### Overview of the calculated density, Young's modulus and elastic constant C13 of crystals of space group P3m1 that contain nitrogen

For 8 crystals of space group P3m1 that contain nitrogen, the density, Young's modulus and elastic constant C13 were calculated with MACE-MPA-0. The calculations were performed with MACE, and the results are collected in the table. The mean atomic mass is given for reference and is derived from the chemical formula alone.

```
crystal	density (g/cm³)	Young's modulus (GPa)	mean atomic mass (u)	C13 (GPa)
MgGeSbN	4.556	63.00	58.2	22
B5SbN6	4.897	306.06	21.7	137
NbSiN2	5.463	265.92	37.3	139
Ga6AsN5	5.928	145.62	46.9	66
TiMoCN	6.935	309.22	42.5	238
Nb4VAlN6	7.248	258.68	44.5	237
TaVCN	10.465	270.89	64.5	159
Ta3NbN4	11.307	102.29	86.5	212
```

The elastic constant C13 ranges from 22 GPa for MgGeSbN to 238 GPa for TiMoCN. Where the density is higher, the elastic constant C13 is mostly higher too.

One deviation from the trend is found when TaVCN is compared with TiMoCN: with a higher density (10.465 g/cm³ against 6.935 g/cm³), TaVCN nevertheless has an elastic constant C13 that is lower (159 GPa against 238 GPa). Averaged over the 3 crystals that contain niobium, the elastic constant C13 is 196 GPa. For the other crystals, the average is 124 GPa.